Below, 10 crystals of space group I-4m2 that contain sulfur are listed together with their volume per atom and bulk modulus. All values were obtained from calculations with MACE-MPA-0 in MACE 0.3.16.

```
crystal  volume per atom (Å³)  bulk modulus (GPa)
Zn4HgS5                21.453                  66
Zn4CdS5                21.302                  66
MgHg4S5                26.330                  49
Mg2MnS3                22.766                  53
ScBS3                  17.643                  92
MgZn4S5                20.780                  68
Hg3Te2S                33.600                  38
Cd3Te2S                32.891                  39
Mg3Te2S                30.462                  42
Cd3Se2S                28.863                  42
```

With 92 GPa, the bulk modulus of ScBS3 is the highest in the table. That of Hg3Te2S, 38 GPa, is the lowest. A higher bulk modulus is in general accompanied by a smaller volume per atom. A mean bulk modulus of 40 GPa is found for the 3 crystals that contain tellurium. The others average 62 GPa.